This table covers 8 films that contain barium. Their density of states near the Fermi level and work function were calculated with WC using Quantum ESPRESSO 7.5. The crystal structures had been relaxed with PBEsol before these calculations.

| crystal | crystal structure | film | DOS within 0.2 eV of the Fermi level (states/eV per atom) | work function (eV) |
|---|---|---|---|---|
| Ba2SiGe(010) | Amm2 | 10.0 Å | 0.8 | 2.702 |
| BaCu4As2(10-10) | R-3m | 6.0 Å | 0.3 | 3.309 |
| BaNi2AsP(100) | I4mm | 7.9 Å | 0.8 | 3.670 |
| BaNi2As2(100) | I4/mmm | 8.2 Å | 0.9 | 3.686 |
| BaRu2AsP(101) | – | 8 Å, P at the surface | 0.8 | 4.044 |
| BaRu2BiAs(101) | – | 8 Å, Bi at the surface | 1.0 | 4.170 |
| BaRu2As2(101) | – | 8 Å, As at the surface | 0.9 | 4.217 |
| BaRu2SbAs(101) | – | 8 Å, Sb at the surface | 1.0 | 4.412 |

In this set the work function is largest for BaRu2SbAs(101) (4.412 eV) and smallest for Ba2SiGe(010) (2.702 eV). A higher density of states near the Fermi level goes, on the whole, with a larger work function. Against the trend, Ba2SiGe(010) combines a higher density of states near the Fermi level than BaCu4As2(10-10) (0.8 states/eV per atom versus 0.3 states/eV per atom) with a smaller work function (2.702 eV versus 3.309 eV). Averaged over the 4 crystals that contain ruthenium, the work function is 4.211 eV, against 3.342 eV for the rest.